I ran PBEsol calculations in the unnamed code on 9 iron-doped crystals, and the table below collects their maximum atomic spin moment, density of states near the Fermi level, substitution energy and change in volume per atom.

```
crystal	crystal structure	defect	max. spin moment of an atom (μB)	DOS within 0.4 eV of the Fermi level (states/eV per atom)	substitution energy (eV)	change in volume (%)
Al4CoCu2Ir	Cmm2	Fe-doped, cell of 32 atoms	1.738	0.2	0.839	-0.005
ZnCu7	P2/m	Fe-doped, cell of 32 atoms	2.301	0.4	0.680	-0.002
CoSi2	fluorite	Fe-doped, cell of 48 atoms	1.833	0.4	1.207	-0.046
Zr2W2C3	R3m	Fe-doped, cell of 28 atoms	1.835	0.4	1.091	-0.683
MnRu2Sb	Heusler	Fe-doped, cell of 32 atoms	3.561	0.6	0.422	0.033
MgCo3O4	P2/m	Fe-doped, cell of 32 atoms	3.261	0.7	-0.644	0.467
OsMo3	Pm-3n	Fe-doped, cell of 32 atoms	1.892	1.0	0.261	-0.641
Ti3Ni13	P-6m2	Fe-doped, cell of 48 atoms	1.913	1.1	0.694	0.159
TiCo3	Cu3Au type	Fe-doped, cell of 32 atoms	1.526	1.3	0.237	0.201
```

I see a tendency for a larger change in volume per atom to go with a lower substitution energy. It is not without exceptions. Fe-doped Ti3Ni13 and Fe-doped OsMo3 do not fit the tendency. With 0.159 % against −0.641 %, Fe-doped Ti3Ni13 has the larger change in volume per atom, while its substitution energy of 0.694 eV is higher than the 0.261 eV of Fe-doped OsMo3. The defects carry no charge, and atoms are exchanged with the pure elements in the energies given.